## Maximum zone-centre phonon frequency without LO shift, estimated Vickers hardness, bulk modulus and transverse speed of sound for a set of crystals that contain germanium

The table below lists the calculated maximum zone-centre phonon frequency without LO shift, estimated Vickers hardness, bulk modulus and transverse speed of sound of 9 crystals that contain germanium. All values were obtained with Tersoff in LAMMPS.

```
crystal,structure,"max. phonon at Γ, no LO shift (cm⁻¹)",estimated Vickers hardness (GPa),bulk modulus (GPa),transverse speed of sound (km/s)
Si11Ge,Pmm2,533.13,8,95.8,4.5
Si11Ge,C2,532.57,8,95.8,4.5
Si11Ge3,R3m,528.55,8,92.6,4.2
Si7Ge,P-43m,527.37,8,94.8,4.4
Si3Ge,P-4m2,517.97,8,91.9,4.1
SiGe,Pm,503.45,8,86.3,3.8
SiGe,Pmm2,503.24,8,86.2,3.8
Si3Ge7,R3m,499.48,9,81.9,3.6
SiGe,zinc blende,446.53,9,86.3,3.8
```

The transverse speed of sound and the bulk modulus tend to rise together: a higher transverse speed of sound usually comes with a higher bulk modulus.